For 11 films with (11-20) faces we calculated the electron affinity and minimum direct gap with LDA in PySCF, and the table collects those values. Before these calculations, the crystal structures had already been relaxed with PBEsol.

```json
[
  {"crystal": "HgSe(11-20)", "crystal structure": "wurtzite", "film": "10.9 Å", "electron affinity (eV)": 4.9, "minimum direct gap (eV)": 0.513},
  {"crystal": "In2CS(11-20)", "crystal structure": "P3m1", "film": "7.6 Å", "electron affinity (eV)": 4.9, "minimum direct gap (eV)": 0.512},
  {"crystal": "Al2InAsP2(11-20)", "crystal structure": "P3m1", "film": "8.0 Å", "electron affinity (eV)": 4.5, "minimum direct gap (eV)": 1.461},
  {"crystal": "Hg5Se4S(11-20)", "crystal structure": "R3m", "film": "4.3 Å", "electron affinity (eV)": 4.4, "minimum direct gap (eV)": 1.128},
  {"crystal": "Ge2SnS3(11-20)", "crystal structure": "P3m1", "film": "5.8 Å", "electron affinity (eV)": 4.4, "minimum direct gap (eV)": 0.734},
  {"crystal": "Cd2SeS(11-20)", "crystal structure": "P3m1", "film": "6.3 Å", "electron affinity (eV)": 4.2, "minimum direct gap (eV)": 1.826},
  {"crystal": "SnPbTeSe(11-20)", "crystal structure": "R3m", "film": "4.4 Å", "electron affinity (eV)": 3.9, "minimum direct gap (eV)": 1.120},
  {"crystal": "AlIn4P5(11-20)", "crystal structure": "R3m", "film": "4.1 Å", "electron affinity (eV)": 3.9, "minimum direct gap (eV)": 2.014},
  {"crystal": "Cd2SnPb2S5(11-20)", "crystal structure": "R3m", "film": "8.0 Å", "electron affinity (eV)": 3.8, "minimum direct gap (eV)": 1.260},
  {"crystal": "Pb2SeS(11-20)", "crystal structure": "R-3m", "film": "4.2 Å", "electron affinity (eV)": 3.5, "minimum direct gap (eV)": 1.688},
  {"crystal": "Si2GeSn(11-20)", "crystal structure": "R3m", "film": "4.1 Å, H-capped", "electron affinity (eV)": 2.9, "minimum direct gap (eV)": 2.055}
]
```

The 4 crystals that contain tin have a mean electron affinity of 3.8 eV, and the rest have one of 4.3 eV. A crystal with a larger electron affinity here usually has a smaller minimum direct gap, though it isn't a strict rule. Not every crystal fits, though. Al2InAsP2(11-20) has an electron affinity of 4.5 eV against 3.9 eV for SnPbTeSe(11-20), but its minimum direct gap, at 1.461 eV, is larger than the 1.120 eV of SnPbTeSe(11-20). Going by the trend, Cd2SeS(11-20) has the larger electron affinity, 4.2 eV against 3.8 eV for Cd2SnPb2S5(11-20), so one would expect the usual ordering in minimum direct gap. It does not hold here either, since 1.826 eV for Cd2SeS(11-20) is larger than 1.260 eV for Cd2SnPb2S5(11-20).